# Computed defect formation energy and maximum shift of a host atom of point defects in crystals that contain oxygen

The table below lists defect formation energy and maximum shift of a host atom for 10 point defects in crystals that contain oxygen, all calculated with SevenNet-0+D3(BJ) in SevenNet.

<table>
<tr><th>crystal</th><th>crystal structure</th><th>defect</th><th>defect formation energy (eV)</th><th>max. shift of a host atom (Å)</th></tr>
<tr><td>HfTiO4</td><td>Cm</td><td>Hf vacancy (site 2 of 2), cell of 35 atoms</td><td>16.43</td><td>0.80</td></tr>
<tr><td>SiGeO4</td><td>P2_1/c</td><td>Ge vacancy, cell of 35 atoms</td><td>12.02</td><td>0.15</td></tr>
<tr><td>GeO2</td><td>P3_221</td><td>Ge vacancy, cell of 26 atoms</td><td>11.81</td><td>0.57</td></tr>
<tr><td>SnSiO4</td><td>Cmmm</td><td>Sn vacancy, +1.5% biaxial strain in the (001) plane, cell of 23 atoms</td><td>8.74</td><td>0.38</td></tr>
<tr><td>MgZnAl2Ga2O8</td><td>Imm2</td><td>O vacancy (next to 2 Al, 1 Ga and 1 Mg), cell of 27 atoms</td><td>7.01</td><td>0.66</td></tr>
<tr><td>YSc2InO6</td><td>R3</td><td>In interstitial, cell of 41 atoms</td><td>5.04</td><td>1.49</td></tr>
<tr><td>Ba2ZnGe2O7</td><td>P-42_1m</td><td>Ge interstitial, cell of 25 atoms</td><td>2.89</td><td>1.27</td></tr>
<tr><td>HfO2</td><td>P2_1/c</td><td>H interstitial, cell of 25 atoms</td><td>1.49</td><td>0.19</td></tr>
<tr><td>YAlO3</td><td>R32</td><td>Y-on-Al antisite, cell of 40 atoms</td><td>−1.48</td><td>0.33</td></tr>
<tr><td>RbNaH2O2</td><td>Pm</td><td>F interstitial, +1% biaxial strain in the (001) plane, cell of 37 atoms</td><td>−3.10</td><td>1.16</td></tr>
</table>

The maximum shift of a host atom and the defect formation energy appear to vary independently across this table. Of all entries, the Hf vacancy in HfTiO4 has the highest defect formation energy, at 16.43 eV, and the F interstitial in RbNaH2O2 the lowest, at −3.10 eV.

The defect energies assume atoms are exchanged with the pure elements, and the defects carry no charge.